The electron affinity and minimum direct gap of 8 films that contain arsenic are tabulated below. I obtained them from calculations with HSE06, carried out in VASP. The geometries come from an earlier relaxation with PBE.

| crystal | crystal structure | film | electron affinity (eV) | minimum direct gap (eV) |
|---|---|---|---|---|
| Ga2SbAs(11-20) | P3m1 | 8.5 Å | 3.628 | 1.707 |
| AlGaInAs3(11-20) | P3m1 | 8.3 Å | 3.706 | 1.878 |
| In4SbAsP2(11-20) | – | 9 Å, As at the surface | 3.942 | 1.401 |
| Al4SbAsP2(11-20) | R3m | 8.1 Å | 4.022 | 1.899 |
| Al4SbAs3(11-20) | R3m | 10.4 Å | 4.285 | 1.540 |
| AlGaSbAs(11-20) | P3m1 | 6.3 Å | 4.308 | 1.580 |
| Mg2Sn2SbAs3(11-20) | – | 9 Å, Sb at the surface | 4.440 | 0.928 |
| Al2Ga2InAs5(010) | Cm | 6.2 Å | 4.594 | 1.206 |

No crystal in the table exceeds Al2Ga2InAs5(010) in electron affinity (4.594 eV), and none falls below Ga2SbAs(11-20) (3.628 eV). The data show an inverse link between minimum direct gap and electron affinity, although some crystals may not follow it. An example against the trend: Al4SbAsP2(11-20) has a larger minimum direct gap than Ga2SbAs(11-20), 1.899 eV compared with 1.707 eV, and still a larger electron affinity, 4.022 eV compared with 3.628 eV.